# Gallium-doped crystals: computed maximum atomic spin moment and change in volume per atom

For 14 gallium-doped crystals, the maximum atomic spin moment and change in volume per atom were calculated with r2SCAN using VASP, and the results are collected in the following table.

| crystal | crystal structure | defect | max. spin moment of an atom (μB) | change in volume (%) |
|---|---|---|---|---|
| C | Ia-3 | Ga-doped, cell of 32 atoms | 0.34 | 5.8 |
| LiC | Immm | Ga-doped, cell of 32 atoms | 0.30 | 4.9 |
| TiSiO4 | F-43m | Ga-doped, cell of 24 atoms | 0.08 | 4.5 |
| SnSiO4 | P2_1 | Ga-doped, cell of 24 atoms | 0.47 | 3.0 |
| Si3Sn3N8 | P-6 | Ga-doped, cell of 28 atoms | 0.17 | 2.5 |
| ScTaSi2O8 | I-4m2 | Ga-doped, cell of 36 atoms | 0.13 | 2.0 |
| Cs2SiF6 | Fm-3m | Ga-doped, cell of 36 atoms | 0.13 | 1.0 |
| Sr2SiCN4 | C2/m | Ga-doped, cell of 32 atoms | 0.34 | 1.0 |
| Si3Ge3N8 | P3 | Ga-doped, cell of 28 atoms | 0.53 | 1.0 |
| Mg2TiGeO6 | R3 | Ga-doped, cell of 40 atoms | 0.11 | 0.7 |
| MnS | R-3m | Ga-doped, cell of 28 atoms | 4.34 | 0.2 |
| HfSn3O8 | Pmmm | Ga-doped, cell of 24 atoms | 0.13 | −1.4 |
| Rb2SnCl6 | Fm-3m | Ga-doped, cell of 36 atoms | 0.11 | −1.6 |
| Cr2CdO4 | spinel | Ga-doped, cell of 28 atoms | 3.01 | −1.7 |

The change in volume per atom spans from −1.7 % for Ga-doped Cr2CdO4 up to 5.8 % for Ga-doped C. Comparing maximum atomic spin moment with change in volume per atom across the table reveals no clear pattern. Taken on their own, the 3 crystals that contain carbon give a mean change in volume per atom of 3.9 %, against 0.9 % for the rest.